The table below lists the maximum shift of a host atom, defect formation energy and outward shift of the neighbours of 8 ruthenium vacancies, all calculated with PET-OMat-S in UPET 0.3.1.

| crystal | crystal structure | defect | max. shift of a host atom (Å) | defect formation energy (eV) | mean outward shift of neighbours (Å) |
|---|---|---|---|---|---|
| ZrNiRuSi2 | I-4m2 | Ru vacancy, cell of 24 atoms | 0.245 | 1.20 | -0.24 |
| RuReB4 | P-6m2 | Ru vacancy, cell of 23 atoms | 0.060 | 3.84 | -0.04 |
| ThRu2 | I4_1/amd | Ru vacancy, +1% biaxial strain in the (001) plane, cell of 23 atoms | 0.140 | 1.03 | -0.04 |
| PtRu5 | P-6m2 | Ru vacancy (site 3 of 3), +1.5% biaxial strain in the (0001) plane, cell of 23 atoms | 0.053 | 3.04 | -0.03 |
| LiIn2Ru | Heusler | Ru vacancy, cell of 31 atoms | 0.064 | -0.31 | -0.02 |
| GaRu | CsCl type | Ru vacancy, cell of 31 atoms | 0.015 | 0.42 | -0.01 |
| TaRuN | P4/nmm | Ru vacancy, cell of 23 atoms | 0.058 | 1.23 | -0.01 |
| RuS2 | Pa-3 | Ru vacancy, cell of 23 atoms | 0.055 | 2.45 | 0.05 |

At the top end of the maximum shift of a host atom range sits the Ru vacancy in ZrNiRuSi2 with 0.245 Å, and at the bottom end sits the Ru vacancy in GaRu with 0.015 Å. A larger outward shift of the neighbours mostly comes with a smaller maximum shift of a host atom in this table, though not in every case. Exceptions exist. For the Ru vacancy in TaRuN, the outward shift of the neighbours is -0.01 Å and the maximum shift of a host atom 0.058 Å, for the Ru vacancy in PtRu5 they are -0.03 Å and 0.053 Å, so the outward shift of the neighbours of the Ru vacancy in TaRuN is larger while its maximum shift of a host atom is larger.

These are neutral defects, and each energy assumes atoms are exchanged with the pure elements.